A table of maximum zone-centre phonon frequency without LO shift, volume per atom and minimum optical phonon frequency for crystals of space group P3m1 that contain tellurium

We calculated the maximum zone-centre phonon frequency without LO shift, volume per atom and minimum optical phonon frequency of 9 crystals of space group P3m1 that contain tellurium with PET-MAD-S 1.6, using UPET 0.3.1, and list them in the table. The mean atomic mass listed here follows from the formula and is not an outcome of the calculations.

| crystal | max. phonon at Γ, no LO shift (cm⁻¹) | volume per atom (Å³) | mean atomic mass (u) | min. optical phonon at Γ (cm⁻¹) |
|---|---|---|---|---|
| WTeSO9 | 1054.55 | 11.80 | 40.6 | −198 |
| BaHg2TeC | 408.43 | 26.85 | 135.6 | −35 |
| Cd3Pb3Te4Se2 | 170.58 | 38.40 | 135.6 | −28 |
| Mg2Pb2TeSe3 | 287.24 | 34.07 | 103.4 | −26 |
| MgZn5Hg2Te8 | 287.86 | 30.83 | 110.8 | 15 |
| Mg2Hg2TeSe3 | 308.52 | 29.73 | 101.8 | 20 |
| MgCdTe2 | 255.41 | 34.48 | 98.0 | 37 |
| Mg4TeS3 | 389.63 | 25.10 | 40.1 | 46 |
| GaInTeSe | 158.19 | 31.75 | 97.8 | 53 |

The volume per atom ranges from 11.80 Å³ for WTeSO9 up to 38.40 Å³ for Cd3Pb3Te4Se2. The volume per atom and the maximum zone-centre phonon frequency without LO shift largely run against each other: a larger volume per atom usually comes with a lower maximum zone-centre phonon frequency without LO shift. One exception is MgCdTe2, which has a larger volume per atom than GaInTeSe (34.48 Å³ against 31.75 Å³) but a higher maximum zone-centre phonon frequency without LO shift (255.41 cm⁻¹ against 158.19 cm⁻¹). When reading the phonon frequencies below, treat each negative number as an imaginary frequency. Its presence means that the structure is not stable in this form. It should be kept in mind that such calculations do not establish that all of these crystals can be prepared, since some of them exist only on paper.